For 8 crystals of space group P4/m, the shear modulus and elastic constant C12 were calculated with SevenNet-l3i5 in SevenNet. The results are listed in the table below.

```
crystal,shear modulus (GPa),C12 (GPa)
Li2NbVO6,86,102
Li2NbBiO6,63,105
Li2NbSbO6,90,113
Li2TaSbO6,94,116
Li2TaPO6,122,124
MnCr4FeB4,143,191
Cr4FeCoB4,132,201
MnFeW4B4,106,250
```

- Sorted by shear modulus, the crystals fall roughly into the same order by elastic constant C12. A higher shear modulus usually comes with a higher elastic constant C12.
- Compare MnCr4FeB4 (shear modulus 143 GPa, elastic constant C12 191 GPa) with MnFeW4B4 (shear modulus 106 GPa, elastic constant C12 250 GPa). The shear modulus is higher for MnCr4FeB4, but the elastic constant C12 is lower, contrary to the tendency.
- The elastic constant C12 ranges from 102 GPa for Li2NbVO6 to 250 GPa for MnFeW4B4.